The following table gives calculated mean nearest-neighbour distance and Grüneisen parameter for 10 crystals of three elements. The calculations used PET-OMAD-S and were carried out in UPET 0.3.1.

| crystal | structure | mean nearest-neighbour distance (Å) | Grüneisen parameter at 300 K |
|---|---|---|---|
| Y3Mg2Tl | P-3m1 | 3.1855 | 1.43 |
| Ca4TeSe3 | Pm-3m | 2.9929 | 1.73 |
| MgCdAg2 | Heusler | 2.8498 | 2.42 |
| CsK3F4 | Pm-3m | 2.7672 | 1.57 |
| IrSbTe | P2_13 | 2.6513 | 1.47 |
| HfNiGe | half-Heusler | 2.5083 | 1.43 |
| AlBP2 | R3m | 2.0742 | 0.58 |
| CdTiO3 | R-3 | 1.9446 | 1.41 |
| SrGa2H2 | P-3m1 | 1.8670 | 1.40 |
| Si3GeO8 | Immm | 1.7792 | 1.22 |

The largest Grüneisen parameter in the table belongs to MgCdAg2, and the smallest Grüneisen parameter belongs to AlBP2. The table shows a positive tendency between Grüneisen parameter and mean nearest-neighbour distance. A larger Grüneisen parameter mostly comes with a larger mean nearest-neighbour distance. A counterexample: CsK3F4 (Grüneisen parameter 1.57, mean nearest-neighbour distance 2.7672 Å) and Y3Mg2Tl (Grüneisen parameter 1.43, mean nearest-neighbour distance 3.1855 Å). The Grüneisen parameter of CsK3F4 is larger, yet its mean nearest-neighbour distance is smaller. Although the Grüneisen parameter of HfNiGe (1.43) almost matches that of CdTiO3 (1.41), the mean nearest-neighbour distance does not: 2.5083 Å against 1.9446 Å.